CP2K was used with PBE to calculate minimum optical phonon frequency, bulk modulus and longitudinal speed of sound. The calculations cover 13 crystals of three elements. The table below gives the results.

| crystal | min. optical phonon at Γ (cm⁻¹) | bulk modulus (GPa) | longitudinal speed of sound (km/s) |
|---|---|---|---|
| CoPtSi (half-Heusler) | 222.18 | 199.6 | 5.149 |
| Lu2Hf2O7 (Fd-3m) | −38.72 | 175.9 | 5.625 |
| Lu2Zr2O7 (Fd-3m) | −31.29 | 167.4 | 6.184 |
| ZrCoP (half-Heusler) | 252.74 | 167.3 | 6.535 |
| RuBiO3 (R3c) | 73.66 | 150.5 | 4.848 |
| ScPtSb (half-Heusler) | 152.62 | 112.2 | 4.488 |
| B2SbAs (P-4m2) | 156.40 | 108.7 | 6.584 |
| Si4GeC (P3m1) | 101.05 | 97.2 | 7.811 |
| AlGaAu (half-Heusler) | 156.87 | 90.5 | 3.843 |
| BaSrF4 (R-3m) | 77.86 | 57.2 | 4.616 |
| CaCd2As2 (P-3m1) | 62.85 | 49.6 | 3.980 |
| LiSbS2 (P-3m1) | 64.12 | 41.9 | 4.342 |
| InAuSn2 (P-3m1) | 50.85 | 38.8 | 2.584 |

The minimum optical phonon frequency ranges from −38.72 cm⁻¹ for Lu2Hf2O7 to 252.74 cm⁻¹ for ZrCoP. In this table, the longitudinal speed of sound and the minimum optical phonon frequency show no clear relation. The 3 crystals that contain oxygen have a mean minimum optical phonon frequency of 1.22 cm⁻¹. The other crystals have a mean minimum optical phonon frequency of 129.75 cm⁻¹.

An imaginary phonon frequency is reported here with a negative sign. Such a frequency marks the structure as unstable in this form.